Below are calculated values for 7 point defects in crystals that contain caesium. The table gives the gap between filled and empty levels and maximum atomic spin moment, computed with HSE06 in Quantum ESPRESSO. The structures used here were relaxed with r2SCAN before these calculations were made.

| crystal | crystal structure | defect | gap between filled and empty levels (eV) | max. spin moment of an atom (μB) |
|---|---|---|---|---|
| CsRbIBr | P4/mmm | S-doped, cell of 32 atoms | 1.96 | 0.86 |
| CsLi3S2 | P-3m1 | P-doped, cell of 36 atoms | 1.36 | 0.37 |
| Cs3P2Cl9 | P-3m1 | P vacancy, cell of 27 atoms | 0.00 | 0.32 |
| CsMgCl3 | P6_3/mmc | Cu interstitial, cell of 31 atoms | 0.81 | 0.20 |
| Cs2PtBr6 | Fm-3m | V-doped, cell of 36 atoms | 1.75 | 1.10 |
| Cs3BrCl2 | P-3m1 | O-doped, cell of 24 atoms | 3.57 | 0.97 |
| CsCaBr3 | P6_3/mmc | Br vacancy, cell of 29 atoms | 1.07 | 0.06 |

The gap between filled and empty levels ranges from 0.00 eV for the P vacancy in Cs3P2Cl9 to 3.57 eV for O-doped Cs3BrCl2. The maximum atomic spin moment and the gap between filled and empty levels tend to rise together. A larger maximum atomic spin moment usually comes with a larger gap between filled and empty levels. An exception to the trend: the P vacancy in Cs3P2Cl9 has a larger maximum atomic spin moment than the Br vacancy in CsCaBr3 (0.32 μB against 0.06 μB), but a smaller gap between filled and empty levels (0.00 eV against 1.07 eV).